**Volume per atom and lattice parameter b of crystals of space group Pm that contain tellurium**

Below are volume per atom and lattice parameter b for 17 crystals of space group Pm that contain tellurium. All values come from rVV10 calculations run in the unnamed code.

| crystal | volume per atom (Å³) | b (Å) |
|---|---|---|
| Bi3SbTe6 | 35.688 | 4.46 |
| Sn2Pb6Te3Se5 | 32.073 | 4.48 |
| Pb4TeSeS2 | 30.926 | 4.40 |
| CdSnTeSe | 29.558 | 4.40 |
| Sn4TeSeS2 | 29.092 | 4.21 |
| HfMoTe4 | 28.953 | 3.75 |
| InBiTeS2 | 28.207 | 4.06 |
| Ga2Bi2Te3S3 | 27.895 | 4.04 |
| Ge4Sn4TeSe7 | 27.665 | 4.15 |
| Ga4TeSe3 | 27.273 | 3.94 |
| Ge3SnTeSe3 | 27.266 | 4.11 |
| Re2Mo2Te7Se | 26.024 | 3.51 |
| W4Te7Se | 25.999 | 3.57 |
| Mo4Te7Se | 25.957 | 3.57 |
| Ge4TeSeS2 | 25.144 | 3.92 |
| VMo3Te5S3 | 23.321 | 3.37 |
| VMo3Te4S4 | 22.216 | 3.32 |

For most crystals, the larger the volume per atom, the larger the lattice parameter b. The trend does not always hold. HfMoTe4 has a larger volume per atom than Ge3SnTeSe3 (28.953 Å³ against 27.266 Å³), yet its lattice parameter b is smaller: 3.75 Å compared with 4.11 Å. No crystal in the table exceeds the lattice parameter b of Sn2Pb6Te3Se5, 4.48 Å, and none falls below that of VMo3Te4S4, 3.32 Å. Down the group, the lattice parameter b increases steadily: Ge4TeSeS2 3.92 Å, Sn4TeSeS2 4.21 Å, Pb4TeSeS2 4.40 Å. The mean lattice parameter b is 3.50 Å among the 5 crystals that contain molybdenum and 4.15 Å among the others.